This table reports the Poisson's ratio and bulk modulus of 9 crystals of three elements, calculated with MACE-MPA-0 using MACE.

| crystal | structure | Poisson's ratio | bulk modulus (GPa) |
|---|---|---|---|
| Ta2Nb3C5 | C2/m | 0.267 | 354 |
| GaB2P3 | P3m1 | 0.315 | 110 |
| Ru4Si3C | R3 | 0.297 | 158 |
| Co4WMo3 | P-6m2 | 0.403 | 244 |
| Ca4Te3Se | Pm-3m | 0.217 | 38 |
| SnPb6Se7 | I4/mmm | 0.290 | 44 |
| LuYHg6 | R-3m | 0.411 | 57 |
| Ti2NiS4 | C2/m | 0.265 | 92 |
| Y2CO | R-3m | 0.244 | 123 |

Comparing the bulk modulus with the Poisson's ratio across the table reveals no systematic trend.